For 8 crystals of two elements we computed the maximum zone-centre phonon frequency without LO shift and minimum optical phonon frequency with rVV10 in the unnamed plane-wave code, and the results are collected in the table.

```
crystal  structure  max. phonon at Γ, no LO shift (cm⁻¹)  min. optical phonon at Γ (cm⁻¹)
HfSe2    CdI2 type                                 206.3                             83.2
GeSe          Pnma                                 209.1                             23.2
SnS2     CdI2 type                                 313.4                            183.0
HfS2     CdI2 type                                 321.5                            136.4
SnS2        P6_3mc                                 329.7                             28.6
MoS2      P6_3/mmc                                 445.9                             29.4
BN           P-6m2                                1328.8                             47.0
H4C5        P2_1/c                                3108.7                             59.4
```

The minimum optical phonon frequency does not follow the maximum zone-centre phonon frequency without LO shift in any clear way across these crystals. Sorted from the highest maximum zone-centre phonon frequency without LO shift to the lowest maximum zone-centre phonon frequency without LO shift, the list starts with H4C5 at 3108.7 cm⁻¹ and ends with HfSe2 at 206.3 cm⁻¹.